We report calculated maximum gap near the Fermi level and distance to the site's neighbours for 16 point defects in crystals that contain cadmium. Calculations used PBEsol in VASP 6.6.1.

| crystal | crystal structure | defect | max. gap near the Fermi level (eV) | mean distance to neighbours (Å) |
|---|---|---|---|---|
| CdSnF6 | R-3 | In-doped, cell of 32 atoms | 3.3 | 2.1364 |
| CaCdMo2O8 | I-4 | Ta-doped, cell of 24 atoms | 2.5 | 1.8785 |
| CsCdF3 | cubic perovskite | 16.7% O | 2.5 | 2.1989 |
| CdHClO | P6_3mc | Al-doped, cell of 32 atoms | 2.2 | 1.8872 |
| TiCdCl6 | – | Hf-doped, sheet, cell of 32 atoms | 2.1 | 2.4456 |
| Zn5CdS6 | P3m1 | As-doped, cell of 36 atoms | 1.4 | 2.4305 |
| MgCdTe2 | R3m | Au-doped, +0.75% biaxial strain in the (0001) plane, cell of 28 atoms | 0.9 | 2.7193 |
| Mg2ZnCdTe4 | Cm | 12.5% In | 0.8 | 2.9164 |
| CdHgS2 | Cm | 25% Bi | 0.7 | 2.7420 |
| CdPbS2 | R-3m | Sb-doped, cell of 28 atoms | 0.7 | 2.7990 |
| Cd2SeS | P3m1 | Zn-doped, cell of 36 atoms | 0.7 | 2.4015 |
| ZnCdHgSe3 | Imm2 | Bi-doped, cell of 30 atoms | 0.6 | 2.8396 |
| MgZn2CdSe4 | Pm | 25% Ga | 0.5 | 2.5717 |
| Cd6Se5S | P3m1 | Te-doped, cell of 36 atoms | 0.5 | 2.7736 |
| ZnCd6Te7 | Cm | 16.7% In | 0.3 | 2.9197 |
| Cd4Se3S | Pm | 16.7% As | 0.3 | 2.5860 |

The distance to the site's neighbours ranges from 1.8785 Å for Ta-doped CaCdMo2O8 to 2.9197 Å for ZnCd6Te7 with 16.7% In. A larger maximum gap near the Fermi level is mostly accompanied by a smaller distance to the site's neighbours. Mg2ZnCdTe4 with 12.5% In deviates from this trend: its maximum gap near the Fermi level (0.8 eV) exceeds that of Cd4Se3S with 16.7% As (0.3 eV), yet its distance to the site's neighbours (2.9164 Å) is larger than that of Cd4Se3S with 16.7% As (2.5860 Å). Averaged over the 3 crystals that contain tellurium, the distance to the site's neighbours is 2.8518 Å. The other crystals average 2.4377 Å.